This table holds calculated minimum direct gaps for 7 crystals of space group R3m. The method is G0W0@LDA, and the program is ABINIT 10.8.3. Structures were relaxed beforehand with r2SCAN. Unlike the other columns, mean atomic mass is taken from the formula rather than calculated.

| crystal | minimum direct gap (eV) | mean atomic mass (u) |
|---|---|---|
| KNbS3 | 2.56 | 46 |
| RbGeI3 | 1.52 | 108 |
| LiBrO3 | 6.43 | 27 |
| KNbO3 | 4.74 | 36 |
| KNbSe3 | 1.31 | 74 |
| NaNbO3 | 5.02 | 33 |
| TlGeI3 | 1.47 | 132 |

A larger minimum direct gap tends to go with a lower mean atomic mass. Compare RbGeI3 with KNbSe3. With 1.52 eV, RbGeI3 has the larger minimum direct gap (against 1.31 eV), yet its mean atomic mass of 108 u is higher than the 74 u of KNbSe3. In the series KNbO3 4.74 eV, KNbS3 2.56 eV, KNbSe3 1.31 eV, one element moves down its group and the minimum direct gap falls at each step. The largest minimum direct gap belongs to LiBrO3 (6.43 eV), the smallest to KNbSe3 (1.31 eV). Mean minimum direct gap: 5.40 eV for the 3 crystals that contain oxygen, 1.72 eV for the rest.